**Computed Debye temperature, Young's modulus and band gap for crystals that contain arsenic**

Below are the Debye temperature, Young's modulus and band gap of 11 crystals that contain arsenic, obtained from PBE calculations in VASP 6.6.1. Band gaps from PBE usually lie below experiment.

\begin{tabular}{lrrrr}
\hline
crystal & structure & elastic Debye temperature (K) & Young's modulus (GPa) & band gap (eV) \\
\hline
RuAs2 & Pnnm & 462 & 257.88 & 0.446 \\
Ga3AsP2 & I-4m2 & 388 & 116.56 & 1.046 \\
Li2Zn2AsP & P-4m2 & 424 & 107.78 & 0.962 \\
Al4As3P & Pmm2 & 414 & 104.46 & 1.341 \\
Li4Zn4As3P & P-43m & 398 & 102.41 & 0.753 \\
GaInAsN & I2\_12\_12\_1 & 321 & 101.76 & 0.000 \\
LaAsO4 & I4\_1/amd & 358 & 95.57 & 3.808 \\
Al4SbAs2P & Cm & 375 & 94.91 & 0.944 \\
Al3InAs3P & Pmm2 & 356 & 94.30 & 1.375 \\
In6AsP5 & C222 & 280 & 77.19 & 0.263 \\
Sr2AsH & P4/mmm & 279 & 60.78 & 0.000 \\
\hline
\end{tabular}

RuAs2 has the highest Debye temperature in the table, at 462 K, and Sr2AsH the lowest, at 279 K. Crystals with a higher Debye temperature tend to have a higher Young's modulus as well. Compared with Ga3AsP2, Al4As3P has a higher Debye temperature (414 K against 388 K) but a lower Young's modulus (104.46 GPa against 116.56 GPa), contrary to the trend. Splitting the table into the 3 crystals that contain indium and the rest gives a mean Debye temperature of 319 K for the first group and 387 K for the second.